### Minimum direct gap, effective hole mass and effective electron mass of crystals of three elements

PBE+D3 calculations in GPAW gave the minimum direct gap, effective hole mass and effective electron mass listed here for 15 crystals of three elements. Before these calculations, the structures were relaxed using PBE.

| crystal | minimum direct gap (eV) | hole mass (mₑ) | electron mass (mₑ) |
|---|---|---|---|
| SiGeS4 (P2_1) | 1.90 | 1.600 | 1.26 |
| CsKTe3 (Cmc2_1) | 0.52 | 0.973 | 0.63 |
| SnC2O6 (C222) | 2.15 | 2.496 | 0.62 |
| Si5SnC6 (P3m1) | 2.54 | 0.617 | 0.47 |
| ZnHg2S3 (C2) | 1.61 | 0.815 | 0.45 |
| Au2PbS3 (Cc) | 0.38 | 0.393 | 0.36 |
| Na2LiS3 (Amm2) | 1.62 | 0.930 | 0.35 |
| MgSiP2 (I-42d) | 1.41 | 0.331 | 0.35 |
| MgZn3O4 (Pm) | 1.27 | 0.647 | 0.21 |
| CuAgCl2 (P3m1) | 0.32 | 0.832 | 0.20 |
| Ga3InP4 (Pm) | 0.94 | 0.222 | 0.11 |
| Ga3InN4 (Pm) | 0.87 | 0.312 | 0.11 |
| Al5AgSe8 (F-43m) | 0.42 | 0.738 | 0.09 |
| Al2SbAs (R3m) | 0.37 | 0.176 | 0.08 |
| Ga2InN3 (P6_3mc) | 0.48 | 0.248 | 0.08 |

- Similar in effective electron mass, at 0.63 mₑ and 0.62 mₑ, CsKTe3 and SnC2O6 differ clearly in effective hole mass, at 0.973 mₑ and 2.496 mₑ.
- In most pairs of crystals, the one with the larger effective electron mass also has the larger effective hole mass.
- Si5SnC6 goes against this: its effective electron mass is larger than that of CuAgCl2 (0.47 mₑ against 0.20 mₑ), yet its effective hole mass is smaller (0.617 mₑ against 0.832 mₑ).
- A further exception concerns MgSiP2 and Al5AgSe8. Although the effective electron mass of MgSiP2 is larger (0.35 mₑ against 0.09 mₑ), its effective hole mass is smaller (0.331 mₑ against 0.738 mₑ).
- Mean effective electron mass: 0.69 mₑ for the 3 crystals that contain silicon, 0.27 mₑ for the rest.